In this example, FLEUR and PBEsol were used to calculate the densities of states near the Fermi level for 8 crystals of two elements, and the results are collected in the table below. The structures used here were relaxed beforehand with a different method, PBE+D3(BJ). Only the mean atomic mass is not calculated here. It is simply derived from the formula of each crystal.

| crystal | mean atomic mass (u) | DOS within 0.2 eV of the Fermi level (states/eV per atom) |
|---|---|---|
| TaS2 (rutile) | 82 | 0.5 |
| CuCl2 (R-3m) | 45 | 1.9 |
| MoN (I4/mmm) | 55 | 0.5 |
| AgF2 (rutile) | 49 | 0.6 |
| InN (WC type) | 64 | 0.2 |
| NbS2 (R3m) | 52 | 0.9 |
| AuO2 (rutile) | 76 | 0.3 |
| PtTe2 (CdI2 type) | 150 | 0.4 |

Among these crystals, CuCl2 has the highest density of states near the Fermi level (1.9 states/eV per atom). The lowest value, 0.2 states/eV per atom, is found for InN. One trend stands out: when the mean atomic mass is higher, the density of states near the Fermi level is in most cases lower. Looking closely, TaS2 and InN do not fit the pattern. The mean atomic mass is 82 u for TaS2 and 64 u for InN, while the density of states near the Fermi level is 0.5 states/eV per atom for TaS2 and 0.2 states/eV per atom for InN, so the density of states near the Fermi level of TaS2 is higher.